### Crystals of two elements: elastic constant C44 and longitudinal speed of sound

Calculated values of elastic constant C44 and longitudinal speed of sound are reported here for 8 crystals of two elements. All calculations used PET-OMAD-S+D3(BJ) as implemented in UPET 0.3.1.

```
crystal	structure	C44 (GPa)	longitudinal speed of sound (km/s)
CaCl2	fluorite	7	5.01
BaCl2	fluorite	6	3.51
AlN	rock salt	307	11.77
BN	zinc blende	412	15.26
ZrO2	P4_2/nmc	52	7.07
AlP	zinc blende	56	7.74
CdS	wurtzite	13	4.12
LiBr	rock salt	21	3.96
```

Longitudinal speed of sound and elastic constant C44 tend to move together here. Crystals with a higher longitudinal speed of sound mostly show a higher elastic constant C44. The tendency does not hold for CaCl2 compared with LiBr. With longitudinal speed of sound values of 5.01 km/s and 3.96 km/s, their elastic constants C44 are 7 GPa and 21 GPa, so the elastic constant C44 of CaCl2 is lower. The highest longitudinal speed of sound in the table belongs to BN (15.26 km/s), the lowest to BaCl2 (3.51 km/s).